The table lists 8 crystals of space group P-6m2 that contain oxygen with their longitudinal speed of sound, lattice parameter c and formation energy. We calculate all values with PBE in the unnamed plane-wave code.

| crystal | longitudinal speed of sound (km/s) | c (Å) | formation energy (eV/atom) |
|---|---|---|---|
| Y2ScAlO6 | 7.61 | 11.865 | -3.375 |
| ScAlIn2O6 | 6.89 | 12.278 | -2.340 |
| AlGaIn2O6 | 6.83 | 12.114 | -1.958 |
| ScGaIn2O6 | 6.49 | 12.407 | -2.078 |
| Lu2ScAlO6 | 6.25 | 11.928 | -3.339 |
| Sc2InCuO4 | 6.21 | 12.413 | -2.402 |
| YGaIn2O6 | 5.83 | 12.442 | -1.993 |
| ScAlBi2O6 | 5.44 | 12.480 | -2.080 |

At the top of the longitudinal speed of sound scale stands Y2ScAlO6, with 7.61 km/s. At the bottom stands ScAlBi2O6, with 5.44 km/s. The longitudinal speed of sound and the lattice parameter c tend to move in opposite directions. A higher longitudinal speed of sound usually goes with a smaller lattice parameter c. An exception is ScAlIn2O6 against Lu2ScAlO6: ScAlIn2O6 has the higher longitudinal speed of sound of the two (6.89 km/s against 6.25 km/s), yet its lattice parameter c of 12.278 Å is larger than that of Lu2ScAlO6 (11.928 Å).